Mean nearest-neighbour distance, density and formation energy across crystals of space group P-3m1 that contain nitrogen

The rows hold 10 crystals of space group P-3m1 that contain nitrogen. Their mean nearest-neighbour distance, density and formation energy are calculated values, obtained with PBEsol in VASP. Mean atomic masses follow from the formulas. They are not results of the calculations.

```
crystal    mean nearest-neighbour distance (Å)  density (g/cm³)  formation energy (eV/atom)  mean atomic mass (u)
ZrHf5C2N4                                2.252           12.552                     −1.6646                    89
Hf4Mo2CN5                                2.183           12.500                     −1.1762                    82
Hf4BS2N                                  2.370           11.407                     −1.5171                   100
HfMo2CN2                                 2.184           10.862                     −0.7361                    68
ZrMo5N6                                  2.148            8.899                     −0.5497                    55
Zr4BS2N                                  2.408            6.190                     −1.5865                    57
V2N3                                     1.741            5.750                     −1.0073                    29
Ti4BS2N                                  2.236            4.742                     −1.4926                    35
YAl5N6                                   2.079            4.603                     −1.3249                    26
Li2MnN2                                  1.937            3.910                     −0.5398                    19
```

Where the formation energy is higher, the mean nearest-neighbour distance is mostly smaller. One exception is HfMo2CN2. Its formation energy is higher than that of YAl5N6, −0.7361 eV/atom against −1.3249 eV/atom. Yet its mean nearest-neighbour distance is larger, 2.184 Å against 2.079 Å. Compare also ZrMo5N6 and V2N3. ZrMo5N6 has the higher formation energy: −0.5497 eV/atom, while V2N3 has −1.0073 eV/atom. Its mean nearest-neighbour distance is nevertheless larger: 2.148 Å, while V2N3 has 1.741 Å. The formation energy ranges from −1.6646 eV/atom for ZrHf5C2N4 to −0.5398 eV/atom for Li2MnN2. The mean formation energy is −1.5321 eV/atom for the 3 crystals that contain sulfur, and −0.9998 eV/atom for the rest.